## Films with (11-20) faces that contain germanium: electron affinity and minimum direct gap

The 8 films with (11-20) faces that contain germanium in the following table are characterised by their electron affinity and minimum direct gap, each value being the result of a calculation with PBE in VASP 6.6.1.

| crystal | crystal structure | film | electron affinity (eV) | minimum direct gap (eV) |
|---|---|---|---|---|
| Ge3Sn(11-20) | R3m | 4.2 Å, H-capped | 3.427 | 1.8 |
| SiGe(11-20) | P3m1 | 5.9 Å, H-capped | 3.278 | 1.5 |
| GeSnSe2(11-20) | R3m | 4.1 Å | 3.741 | 1.5 |
| SiGe3(11-20) | P3m1 | 11.8 Å, H-capped | 3.550 | 1.0 |
| CdGe2Te3(11-20) | – | 13 Å, Cd at the surface | 4.234 | 0.9 |
| SiGePbC(11-20) | R3m | 3.9 Å | 3.899 | 0.8 |
| GeSn3C2(11-20) | P3m1 | 3.8 Å | 4.136 | 0.7 |
| AuGe2SbTe5(11-20) | P3m1 | 4.2 Å | 3.988 | 0.4 |

Comparing the minimum direct gap with the electron affinity, one finds that a larger minimum direct gap goes with a smaller electron affinity in most of the table. The tendency does not hold everywhere. Compared with AuGe2SbTe5(11-20), CdGe2Te3(11-20) has the larger minimum direct gap (0.9 eV against 0.4 eV) but an electron affinity that is larger, 4.234 eV against 3.988 eV. Among these crystals the minimum direct gap is largest for Ge3Sn(11-20), at 1.8 eV, and smallest for AuGe2SbTe5(11-20), at 0.4 eV. Averaged over the 3 crystals that contain tin, the minimum direct gap comes to 1.3 eV, compared with 0.9 eV for the remainder.